Distance to the site's neighbours and change in volume per atom for a set of point defects in crystals that contain copper

The distance to the site's neighbours and change in volume per atom shown below were computed for 14 point defects in crystals that contain copper using r2SCAN in the unnamed plane-wave code.

```
crystal	crystal structure	defect	mean distance to neighbours (Å)	change in volume (%)
CaCu2O3	Pmmn	Cl-doped, cell of 48 atoms	2.1254	2.59
CuInS2	I-42d	Rh-doped, cell of 32 atoms	2.3135	-2.26
CdCu2GeTe4	I-42m	3.12% Bi	2.6953	0.17
InCuTe2	I-42d	Al-doped, cell of 32 atoms	2.6676	-1.23
Cu2SnS3	Cc	8.33% Zn	2.3532	1.34
ZrCuSi2	P4/nmm	Ge-doped, −1% biaxial strain in the (001) plane, cell of 32 atoms	2.4491	0.26
Al3Cu2	P-3m1	Zn-doped, +1.6% biaxial strain in the (0001) plane, cell of 45 atoms	2.7436	-0.22
TiAlCu2	Heusler	Zr-doped, cell of 32 atoms	2.6849	1.50
MgCu2O3	Pmmn	C-doped, cell of 48 atoms	1.9525	0.17
Cu3AsS4	I-42m	Br-doped, cell of 32 atoms	2.6242	2.14
Cu3SbSe4	I-42m	Si-doped, cell of 32 atoms	2.3300	-2.56
NiCu2Ag	P2_1/m	25% Li	2.5846	1.15
GaInCu2O4	Pmma	Sn-doped, cell of 32 atoms	2.1079	3.71
Cu3AsSe4	I-42m	Cl-doped, cell of 32 atoms	2.5516	0.17
```

For these crystals, the change in volume per atom and the distance to the site's neighbours appear to vary independently of one another. Of all entries, Zn-doped Al3Cu2 shows the largest distance to the site's neighbours and C-doped MgCu2O3 the smallest.